**Layer spacing, mean nearest-neighbour distance and energy above the bulk across a set of sheets that contain hafnium**

For 8 sheets that contain hafnium, the layer spacing, mean nearest-neighbour distance and energy above the bulk were calculated with PET-OMat-S+D3(BJ) using UPET 0.3.1, and the results are collected in the following table.

```
crystal,form,layer spacing (Å),mean nearest-neighbour distance (Å),energy above the bulk (J/m²)
ZrHfSnSe6,2 layers,6.084,2.688,0.41
Hf2Se3S,3 layers,6.039,2.611,0.43
HfSeS,5 layers,5.922,2.583,0.43
ZrHfSe2S2,2 layers,5.920,2.585,0.44
HfSn2SeS5,2 layers,5.906,2.570,0.35
ZrHfS4,2 layers,5.737,2.542,0.43
HfPtS4,2 layers,5.711,2.429,0.42
Hf2TiS6,2 layers,5.711,2.475,0.44
```

Sorting the crystals by layer spacing reveals a general tendency for the mean nearest-neighbour distance to be larger where the layer spacing is larger. A counterexample is provided by HfSeS, whose layer spacing of 5.922 Å is larger than the 5.920 Å of ZrHfSe2S2, while its mean nearest-neighbour distance of 2.583 Å is smaller than that of ZrHfSe2S2, which is 2.585 Å. Separating the table into the 5 crystals that contain selenium and the rest gives mean values of the layer spacing of 5.974 Å and 5.720 Å respectively.